Lattice parameter c and minimum optical phonon frequency for crystals of the WC type

We start from a table of 13 crystals of the WC type. For each one it gives the lattice parameter c and minimum optical phonon frequency, as calculated with PET-OMat-S in UPET 0.3.1.

<table>
<tr><th>crystal</th><th>c (Å)</th><th>min. optical phonon at Γ (cm⁻¹)</th></tr>
<tr><td>NiAg</td><td>4.440</td><td>96.3</td></tr>
<tr><td>TiCu</td><td>4.524</td><td>111.6</td></tr>
<tr><td>RuMo</td><td>4.437</td><td>120.9</td></tr>
<tr><td>YTe</td><td>4.061</td><td>150.1</td></tr>
<tr><td>AlW</td><td>4.466</td><td>180.7</td></tr>
<tr><td>LiPt</td><td>4.201</td><td>191.3</td></tr>
<tr><td>NbAl</td><td>4.612</td><td>203.5</td></tr>
<tr><td>HfSe</td><td>3.619</td><td>209.0</td></tr>
<tr><td>AlRh</td><td>3.899</td><td>218.6</td></tr>
<tr><td>AlNi</td><td>3.804</td><td>226.3</td></tr>
<tr><td>ZrSe</td><td>3.658</td><td>227.0</td></tr>
<tr><td>TiSe</td><td>3.411</td><td>264.3</td></tr>
<tr><td>TaC</td><td>2.877</td><td>413.7</td></tr>
</table>

Crystals with a higher minimum optical phonon frequency mostly have a smaller lattice parameter c. Not every pair follows this. Although NbAl has a higher minimum optical phonon frequency than RuMo (203.5 cm⁻¹ against 120.9 cm⁻¹), its lattice parameter c is larger (4.612 Å against 4.437 Å). Looking down the minimum optical phonon frequency column, the largest value belongs to TaC (413.7 cm⁻¹) and the smallest to NiAg (96.3 cm⁻¹).